Below are static permittivity, formation energy and electronic permittivity for 17 crystals of four elements, as obtained from calculations with r2SCAN in the unnamed plane-wave code.

| crystal | static relative permittivity | formation energy (eV/atom) | electronic relative permittivity |
|---|---|---|---|
| Na4WMoO8 (F-43m) | 5.79 | -2.29 | 2.770 |
| Mg2GaAgS4 (I-42m) | 7.32 | -1.16 | 4.767 |
| Mg2InAgS4 (I-42m) | 7.45 | -1.13 | 4.823 |
| AlGaTeS2 (Cc) | 7.94 | -0.88 | 5.481 |
| Zn2AlAgS4 (I-42m) | 8.27 | -0.95 | 5.407 |
| AlAg2BS4 (I-4) | 8.47 | -0.64 | 6.058 |
| Cs2LiLaCl6 (Fm-3m) | 10.00 | -2.47 | 2.777 |
| ScAl2InN4 (P3m1) | 10.46 | -1.20 | 5.337 |
| Al2Ga2AsP3 (Cm) | 10.78 | -0.61 | 8.675 |
| CaBiAsO6 (P312) | 11.28 | -1.67 | 3.954 |
| AlGa3AsP3 (Cm) | 11.28 | -0.56 | 9.214 |
| Mg2Ge2As3P (C2) | 11.73 | -0.37 | 9.576 |
| BaCa3Cl4F4 (I4mm) | 13.02 | -3.51 | 2.866 |
| Sr2ZrPdO6 (Fm-3m) | 29.38 | -2.62 | 5.793 |
| YSc3AlN5 (R3m) | 45.41 | -1.89 | 9.009 |
| BaSr3CaO5 (Cm) | 48.19 | -2.94 | 3.621 |
| YScGaN3 (P3m1) | 50.11 | -1.36 | 8.490 |

Crystals with a higher formation energy tend to have a higher electronic permittivity as well. The tendency does not hold for Zn2AlAgS4 compared with YSc3AlN5. With formation energy values of -0.95 eV/atom and -1.89 eV/atom, their electronic permittivities are 5.407 and 9.009, so the electronic permittivity of Zn2AlAgS4 is lower.

Likewise, Mg2GaAgS4 has a higher formation energy than Sr2ZrPdO6 (-1.16 eV/atom against -2.62 eV/atom) and yet an electronic permittivity that is lower (4.767 against 5.793). The 3 crystals that contain phosphorus have a mean electronic permittivity of 9.155. For the others the mean is 5.082.

Some of these crystals exist only on paper, and calculations of this kind cannot show whether all of them can be made.